I ran r2SCAN calculations in GPAW 26.7.0 for 16 crystals of space group Cm, and the table collects their formation energy and band gap.

```
crystal,formation energy (eV/atom),band gap (eV)
Al2SiGeO7,-2.726,4.433
Mg6Se5S,-1.499,3.414
Al4GaSb4As,-0.326,1.150
Sc2Ge2Te4S,-0.847,1.050
Bi3SbTe5Se,-0.248,0.710
Zn3CdHg2Se6,-0.613,0.585
AlGa3InSb4As,-0.282,0.568
AlGa2InSb2As2,-0.346,0.488
CaMgMo2N6,-0.624,0.470
AlGaIn3Sb5,-0.248,0.376
Ta4AsP3,-0.925,0.000
PtW2Si3,-0.070,0.000
Si2GeSnC,0.402,0.000
Si3Sn5C2,0.508,0.000
Si6GeC,0.188,0.000
SiGe4C7,0.810,0.000
```

As a rule, the larger the band gap, the lower the formation energy, although the trend is not strict. Bi3SbTe5Se does not fit the trend. Compared with Ta4AsP3, its band gap is larger (0.710 eV against 0.000 eV), while its formation energy is higher (-0.248 eV/atom against -0.925 eV/atom). The 4 crystals that contain carbon have a mean formation energy of 0.477 eV/atom. The others average -0.730 eV/atom.